This table holds the net spin moment per atom and lattice parameter c that I calculated for 6 crystals of space group Pmc2_1 that contain boron. The calculations were done with PBE in VASP. The column with the mean atomic mass comes from the formulas, not from the calculations.

```
crystal	net moment per atom (μB)	c (Å)	mean atomic mass (u)
Nb2FeB2	0.00	5.93	53
FeMo2B2	0.00	5.75	54
V2FeB2	0.00	5.56	36
Co2MoB3	0.17	4.71	41
FeCoB2	0.27	5.29	34
Fe6BC	1.45	5.21	45
```

The lattice parameter c and the net spin moment per atom tend to move in opposite directions: a larger lattice parameter c usually comes with a smaller net spin moment per atom. An exception is FeCoB2: its lattice parameter c (5.29 Å) is larger than that of Co2MoB3 (4.71 Å), yet its net spin moment per atom (0.27 μB) is larger than that of Co2MoB3 (0.17 μB).